This covers 16 crystals that contain manganese. For each one the table gives maximum atomic spin moment, density and mean nearest-neighbour distance, calculated with PBE in the unnamed code.

\begin{tabular}{lrrrr}
\hline
crystal & structure & max. spin moment of an atom (μB) & density (g/cm³) & mean nearest-neighbour distance (Å) \\
\hline
MnPd & R-3m & 3.78 & 8.793 & 2.6981 \\
MnCdSe2 & I4\_1/amd & 4.26 & 6.214 & 2.7506 \\
La2TiMnS6 & Fm-3m & 3.01 & 4.640 & 2.5191 \\
K2MnS2 & Ibam & 4.06 & 2.361 & 2.7416 \\
Mn2Pd & P-3m1 & 3.45 & 8.116 & 2.6900 \\
Mn3Cu3AsP2 & P-62m & 2.99 & 6.848 & 2.3821 \\
GdMnO3 & R-3c & 6.80 & 7.470 & 2.0514 \\
V3Mn3Ga2N2 & P-4m2 & 1.88 & 6.935 & 2.0830 \\
MnFeCoNi2 & Pc & 3.02 & 8.250 & 2.4804 \\
K4MnPtF12 & R-3m & 2.39 & 3.482 & 2.1355 \\
MnFe2Pt & Pmm2 & 3.34 & 11.182 & 2.5655 \\
KMn2As2 & I4/mmm & 1.96 & 4.776 & 2.5992 \\
MnS & I-4m2 & 3.84 & 3.512 & 2.3731 \\
MnFe2Co & P2/m & 2.30 & 8.225 & 2.4428 \\
MnFe3 & P4/mmm & 2.39 & 8.203 & 2.4417 \\
MnFeGe2 & P2\_1 & 1.98 & 8.127 & 2.3891 \\
\hline
\end{tabular}

I see no clear link between maximum atomic spin moment and density in this table. The mean density is 3.504 g/cm³ for the 3 crystals that contain sulfur. For all others it is 7.432 g/cm³.

The calculations say nothing about whether each crystal can be made. Some of them exist only on paper.